## Table of formation energy, minimum direct gap and density for crystals of space group C2

The following table holds calculated values of the formation energy, minimum direct gap and density for 16 crystals of space group C2. The calculations were done with PBEsol in VASP 6.6.1.

| crystal | formation energy (eV/atom) | minimum direct gap (eV) | density (g/cm³) |
|---|---|---|---|
| Si3SO8 | -2.2837 | 4.649 | 2.5 |
| B3BiO6 | -2.2327 | 4.339 | 4.8 |
| Pb3As2O8 | -1.3618 | 3.281 | 7.6 |
| MgGe3O7 | -1.9362 | 2.942 | 4.8 |
| Ge3SnO8 | -1.6178 | 2.753 | 4.2 |
| AgAsO2 | -0.8301 | 2.506 | 5.5 |
| AuSbP2O7 | -1.6209 | 2.287 | 5.5 |
| HfMoO5 | -2.6458 | 1.950 | 6.9 |
| Hf2Se3S | -0.9962 | 1.930 | 5.7 |
| Pb2P2S7 | -0.3727 | 1.867 | 4.4 |
| K2Hg3Sn2S8 | -0.5428 | 1.806 | 4.7 |
| Sn3CO8 | -1.4638 | 1.769 | 5.5 |
| MgZn5O6 | -1.6869 | 0.999 | 5.2 |
| Cu4SiCS6 | -0.1359 | 0.807 | 3.9 |
| Cu2B2Te3S | 0.0441 | 0.755 | 6.1 |
| WSnS5 | -0.2247 | 0.220 | 3.4 |

The largest minimum direct gap in the table is found for Si3SO8 (4.649 eV), and the smallest for WSnS5 (0.220 eV). Where the minimum direct gap is larger, the formation energy is mostly lower. Against this tendency, AgAsO2 has a larger minimum direct gap than MgZn5O6 (2.506 eV against 0.999 eV) and still a higher formation energy (-0.8301 eV/atom against -1.6869 eV/atom). Similar values of minimum direct gap, 1.950 eV for HfMoO5 and 1.930 eV for Hf2Se3S, go here with clearly different formation energies: -2.6458 eV/atom and -0.9962 eV/atom.